Collected below are the minimum direct gaps of 9 crystals that contain aluminium, obtained from RPBE calculations carried out with GPAW 26.7.0. Relaxation of the crystal structures had been carried out with PBE before the present calculations. The mean atomic mass is not a calculated result. It follows directly from the chemical formula.

| crystal | mean atomic mass (u) | minimum direct gap (eV) |
|---|---|---|
| AlInAsP (Pmm2) | 61.92 | 1.00 |
| AlInCu2O4 (P-3m1) | 41.61 | 1.29 |
| AlGa2InS6 (Cm) | 47.36 | 1.40 |
| Al5InN6 (P3m1) | 27.81 | 1.41 |
| Sc2AlN3 (Immm) | 26.49 | 1.70 |
| Sc2AlBiO6 (R3) | 42.19 | 2.66 |
| Sc3Al3Ga2N8 (P3m1) | 29.21 | 2.67 |
| GaAlN2 (P3m1) | 31.18 | 2.81 |
| Li2Al2SiGe3O12 (P1) | 25.29 | 3.88 |

Broadly speaking, minimum direct gap and mean atomic mass move in opposite directions: the crystals whose minimum direct gap is larger mostly show a lower mean atomic mass. A comparison of GaAlN2 with Sc2AlN3 runs the other way. With 2.81 eV against 1.70 eV, the minimum direct gap of GaAlN2 is larger, while its mean atomic mass, 31.18 u against 26.49 u, is higher. Similar as they are in minimum direct gap (1.40 eV for AlGa2InS6, 1.41 eV for Al5InN6), these two crystals are far apart in mean atomic mass (47.36 u and 27.81 u). The largest minimum direct gap in the table, 3.88 eV, belongs to Li2Al2SiGe3O12, whereas AlInAsP has the smallest, 1.00 eV.